The table lists 14 crystals that contain indium with their entropy at 298 K, maximum zone-centre phonon frequency without LO shift and Young's modulus. We calculated these values with PET-OMAD-S, using UPET 0.3.1.

| crystal | entropy at 298 K (J/(K·mol of atoms)) | max. phonon at Γ, no LO shift (cm⁻¹) | Young's modulus (GPa) |
|---|---|---|---|
| YInAu2 (Heusler) | 49.2 | 152 | 70.6 |
| LuIn3 (Cu3Au type) | 48.5 | 136 | 53.3 |
| InAg3 (Cu3Au type) | 45.6 | 157 | 58.6 |
| LuInPd2 (Heusler) | 45.3 | 134 | 86.5 |
| AlIn4Sb5 (I-4m2) | 42.7 | 303 | 54.1 |
| InTlS2 (R-3m) | 40.9 | 265 | 63.4 |
| InAs (zinc blende) | 39.2 | 209 | 67.9 |
| InAlSb2 (R3m) | 38.1 | 305 | 63.4 |
| LiIn2Pd (Heusler) | 37.9 | 309 | 69.7 |
| AlIn3As4 (I-42m) | 37.0 | 330 | 68.6 |
| MgInNi2 (Heusler) | 32.9 | 288 | 92.4 |
| Al2InAsP2 (P3m1) | 27.7 | 413 | 87.5 |
| ScInN2 (R3m) | 19.8 | 584 | 121.9 |
| Ga2InN3 (P3m1) | 19.2 | 683 | 193.7 |

Ga2InN3 has the highest maximum zone-centre phonon frequency without LO shift in the table, at 683 cm⁻¹. LuInPd2 has the lowest, at 134 cm⁻¹. A higher entropy at 298 K usually goes with a lower maximum zone-centre phonon frequency without LO shift in this set. YInAu2 and LuInPd2 run against this trend. YInAu2 has the higher entropy at 298 K (49.2 J/(K·mol of atoms) against 45.3 J/(K·mol of atoms)). Yet its maximum zone-centre phonon frequency without LO shift is higher (152 cm⁻¹ against 134 cm⁻¹). The trend likewise fails for AlIn4Sb5 and InAs. With 42.7 J/(K·mol of atoms) against 39.2 J/(K·mol of atoms), AlIn4Sb5 has the higher entropy at 298 K. The maximum zone-centre phonon frequency without LO shift of AlIn4Sb5 (303 cm⁻¹) is still higher than that of InAs (209 cm⁻¹).